# Table of crystals that contain hafnium with mean nearest-neighbour distance, Poisson's ratio, longitudinal speed of sound and Young's modulus

Here are 8 crystals that contain hafnium with their mean nearest-neighbour distance, Poisson's ratio, longitudinal speed of sound and Young's modulus. These values come from SevenNet-l3i5 calculations run in SevenNet.

\begin{tabular}{lrrrrr}
\hline
crystal & structure & mean nearest-neighbour distance (Å) & Poisson's ratio & longitudinal speed of sound (km/s) & Young's modulus (GPa) \\
\hline
BaSr2Hf3O9 & P-3m1 & 2.2411 & 0.25 & 6.15 & 238.77 \\
CaHf2SnO6 & Amm2 & 2.0763 & 0.30 & 4.97 & 133.84 \\
Mg2Hf3O8 & P6\_3mc & 2.0626 & 0.30 & 5.31 & 150.90 \\
HfSiGe2O8 & P2 & 1.8373 & 0.32 & 6.98 & 232.71 \\
HfMoSiC & R3m & 2.3085 & 0.33 & 5.53 & 185.61 \\
Zr3Hf2S10 & C2/m & 2.5725 & 0.34 & 5.38 & 101.38 \\
ZrHf2SnO8 & Cm & 2.0697 & 0.39 & 5.85 & 118.11 \\
HfGa2Cu2SnO8 & Imm2 & 2.0261 & 0.42 & 5.24 & 75.39 \\
\hline
\end{tabular}

The largest mean nearest-neighbour distance in the table belongs to Zr3Hf2S10 (2.5725 Å). The smallest belongs to HfSiGe2O8 (1.8373 Å). Poisson's ratio and mean nearest-neighbour distance don't seem to be connected in any obvious way here.